### Calculated band gap and effective electron mass for crystals that contain lithium

GPAW calculations at the PBE level provide the band gap and effective electron mass listed here for 7 crystals that contain lithium. PBEsol was used beforehand to relax the crystal structures. The mean atomic mass is not a calculated result but follows from the formula. Typically, PBE underestimates band gaps relative to measurement.

\begin{tabular}{lrrr}
\hline
crystal & band gap (eV) & electron mass (mₑ) & mean atomic mass (u) \\
\hline
LiH (rock salt) & 2.891 & 0.264 & 4 \\
LiBiF6 (R-3) & 2.772 & 1.225 & 41 \\
Li4Cd2SiGeO8 (Pm) & 2.760 & 0.389 & 30 \\
Li8SnO6 (P6\_3cm) & 2.427 & 0.603 & 18 \\
NaLi2AgH8N4 (C2) & 2.327 & 0.744 & 13 \\
Li2SiN2 (I4/mmm) & 1.030 & 0.439 & 14 \\
LiAgH2 (R-3m) & 0.300 & 0.038 & 29 \\
\hline
\end{tabular}

There is no clear link between effective electron mass and band gap among these crystals.